This table covers 7 point defects in crystals that contain mercury. The columns give change in volume per atom and distance to the site's neighbours, calculated with r2SCAN using the unnamed code.

| crystal | crystal structure | defect | change in volume (%) | mean distance to neighbours (Å) |
|---|---|---|---|---|
| Hg3S2Cl2 | I2_13 | 12.5% Se | 0.693 | 2.80 |
| HgSO4 | Pmn2_1 | 12.5% In | 0.584 | 2.14 |
| Hg4TeS3 | P-43m | Bi-doped, cell of 32 atoms | 0.567 | 2.77 |
| GaCuHg2Se4 | I-42m | Na-doped, cell of 32 atoms | −0.033 | 2.73 |
| InHg | R-3m | 6.25% Si, +2.4% biaxial strain in the (0001) plane | −1.685 | 2.86 |
| ZnHg2Te3 | Cm | As-doped, cell of 24 atoms | −2.358 | 2.54 |
| HgTe | zinc blende | 12.5% As | −3.379 | 2.58 |

Between the distance to the site's neighbours and the change in volume per atom, this table shows no clear connection. InHg with 6.25% Si has the largest distance to the site's neighbours in the table, at 2.86 Å. HgSO4 with 12.5% In has the smallest, at 2.14 Å.